This page gives calculated elastic constant C44, volume per atom, Poisson's ratio and Young's modulus for 10 crystals that contain iron. The calculations were done in the unnamed code at the HSE06 level.

```json
[
  {"crystal": "FeSi2", "structure": "P4/mmm", "C44 (GPa)": 140, "volume per atom (Å³)": 12.0, "Poisson's ratio": 0.215, "Young's modulus (GPa)": 366.1},
  {"crystal": "FeCo2Ge", "structure": "Heusler", "C44 (GPa)": 137, "volume per atom (Å³)": 11.7, "Poisson's ratio": 0.273, "Young's modulus (GPa)": 268.7},
  {"crystal": "V2CrFe", "structure": "Heusler", "C44 (GPa)": 107, "volume per atom (Å³)": 11.6, "Poisson's ratio": 0.269, "Young's modulus (GPa)": 361.7},
  {"crystal": "V2FeW", "structure": "Heusler", "C44 (GPa)": 101, "volume per atom (Å³)": 12.9, "Poisson's ratio": 0.285, "Young's modulus (GPa)": 324.7},
  {"crystal": "V2FeMo", "structure": "Heusler", "C44 (GPa)": 98, "volume per atom (Å³)": 12.7, "Poisson's ratio": 0.282, "Young's modulus (GPa)": 325.5},
  {"crystal": "Fe2PtSi", "structure": "F-43m", "C44 (GPa)": 74, "volume per atom (Å³)": 12.9, "Poisson's ratio": 0.354, "Young's modulus (GPa)": 176.3},
  {"crystal": "FeCo2Pb", "structure": "Heusler", "C44 (GPa)": 63, "volume per atom (Å³)": 14.4, "Poisson's ratio": 0.282, "Young's modulus (GPa)": 137.6},
  {"crystal": "SrYFe2O5", "structure": "P4/mmm", "C44 (GPa)": 52, "volume per atom (Å³)": 12.4, "Poisson's ratio": 0.289, "Young's modulus (GPa)": 188.3},
  {"crystal": "CaYFe2O5", "structure": "P4/mmm", "C44 (GPa)": 37, "volume per atom (Å³)": 12.1, "Poisson's ratio": 0.318, "Young's modulus (GPa)": 163.3},
  {"crystal": "FeSn", "structure": "CsCl type", "C44 (GPa)": 8, "volume per atom (Å³)": 14.5, "Poisson's ratio": 0.412, "Young's modulus (GPa)": 89.8}
]
```

There is a rough trend that the elastic constant C44 is lower where the Poisson's ratio is higher. Fe2PtSi and SrYFe2O5 do not follow this. The Poisson's ratio of Fe2PtSi is higher (0.354 versus 0.289), but its elastic constant C44 of 74 GPa is higher than the 52 GPa of SrYFe2O5. In terms of Poisson's ratio, FeSi2 sits at the low end with 0.215 and FeSn at the high end with 0.412.